### Calculated minimum direct gap, volume per atom and density of crystals of space group P4/mmm

We calculated the minimum direct gap, volume per atom and density of 7 crystals of space group P4/mmm with PBE. The runs were done in GPAW 26.7.0. The table shows the results. The column for mean atomic mass follows directly from each formula.

<table>
<tr><th>crystal</th><th>minimum direct gap (eV)</th><th>mean atomic mass (u)</th><th>volume per atom (Å³)</th><th>density (g/cm³)</th></tr>
<tr><td>Sc3InN4</td><td>0.37</td><td>38.21</td><td>11.8</td><td>5.36</td></tr>
<tr><td>ScH2F</td><td>2.22</td><td>16.49</td><td>15.3</td><td>1.79</td></tr>
<tr><td>NbBrO2</td><td>1.48</td><td>51.20</td><td>20.0</td><td>4.26</td></tr>
<tr><td>Na6IBrO2</td><td>1.93</td><td>37.67</td><td>20.4</td><td>3.06</td></tr>
<tr><td>K2PdCl4</td><td>1.48</td><td>46.63</td><td>30.4</td><td>2.55</td></tr>
<tr><td>Tl2PdCl4</td><td>1.46</td><td>93.85</td><td>32.3</td><td>4.82</td></tr>
<tr><td>In2ICl</td><td>1.04</td><td>98.00</td><td>39.5</td><td>4.12</td></tr>
</table>

Crystals with a larger minimum direct gap mostly have a lower density. The tendency does not hold for NbBrO2 and In2ICl. The minimum direct gap of NbBrO2 is larger (1.48 eV, against 1.04 eV for In2ICl). Its density is higher (4.26 g/cm³, against 4.12 g/cm³). K2PdCl4 and Tl2PdCl4 have nearly the same minimum direct gap, 1.48 eV and 1.46 eV. Their density differs clearly: 2.55 g/cm³ against 4.82 g/cm³. The largest value of the minimum direct gap is 2.22 eV, for ScH2F. The smallest is 0.37 eV, for Sc3InN4.